### A table of density of states near the Fermi level and volume per atom for crystals that contain niobium

For 11 crystals that contain niobium, the density of states near the Fermi level and volume per atom were calculated with vdW-DF-cx using SIESTA, and the results are collected in the following table.

```
crystal     structure  DOS within 0.2 eV of the Fermi level (states/eV per atom)  volume per atom (Å³)
NbN         NiAs type                                                      0.202                 10.59
TaNbC2         P4/mmm                                                      0.340                 11.12
NbVC             P3m1                                                      0.563                 12.37
Sr2TiNbO6      P4/mmm                                                      0.191                 12.50
NbS         NiAs type                                                      0.680                 15.35
Hf2TaNbSi4       Pmmm                                                      0.467                 16.47
Ta5NbPtIr        Pmm2                                                      0.714                 16.92
NbPt2S6          C2/m                                                      0.572                 18.88
NbSeS           P-3m1                                                      0.921                 20.23
NbPtSe4          P2/m                                                      0.601                 22.25
TaNbTe3S         P3m1                                                      1.105                 24.83
```

With 1.105 states/eV per atom, TaNbTe3S shows the highest density of states near the Fermi level of the set, whereas Sr2TiNbO6, at 0.191 states/eV per atom, shows the lowest density of states near the Fermi level. On the whole, a higher density of states near the Fermi level goes with a larger volume per atom in this table. For TaNbC2 and Sr2TiNbO6 the tendency does not hold. With 0.340 states/eV per atom, the density of states near the Fermi level of TaNbC2 is higher than the 0.191 states/eV per atom of Sr2TiNbO6, yet its volume per atom, 11.12 Å³, is smaller than 12.50 Å³.

Some of these crystals exist only on paper, and calculations like these do not show which of them can be made.